# Crystals that contain cadmium, band gaps

Calculated values of the band gaps follow for 12 crystals that contain cadmium. The method is HSE06, and the program is VASP. The geometries come from an earlier relaxation with PBEsol. The mean atomic mass comes from the formula alone, not from the calculations.

| crystal | mean atomic mass (u) | band gap (eV) |
|---|---|---|
| ZnCdTe2 (I-42d) | 108.2 | 1.9 |
| CdO (rock salt) | 64.2 | 0.9 |
| MgCd3Te4 (Cc) | 109.0 | 2.0 |
| Na6CdCl8 (Fm-3m) | 35.6 | 5.7 |
| MgCdO2 (P-4m2) | 42.2 | 2.5 |
| CsCdF3 (cubic perovskite) | 60.5 | 5.4 |
| Mg3CdO4 (Pm-3m) | 31.2 | 2.7 |
| CdPbS2 (P3m1) | 95.9 | 1.8 |
| Ta2ZnCd3N6 (C2/m) | 70.7 | 2.0 |
| CdSiH2O4 (Pm) | 25.8 | 4.1 |
| Cd4Te2SeS (Cm) | 102.0 | 1.4 |
| CdTe (NiAs type) | 120.0 | 0.0 |

In the table, Na6CdCl8 has the largest band gap, at 5.7 eV, and CdTe has the smallest band gap, at 0.0 eV. The mean atomic mass tends to fall as the band gap rises. Compare MgCd3Te4 with CdO: the band gap is 2.0 eV and 0.9 eV, so MgCd3Te4 has the larger band gap. The mean atomic mass of MgCd3Te4 (109.0 u) is nevertheless higher than that of CdO (64.2 u). Of the crystals in the table, 4 contain tellurium. Their mean band gap is 1.3 eV, against 3.1 eV for the remaining ones.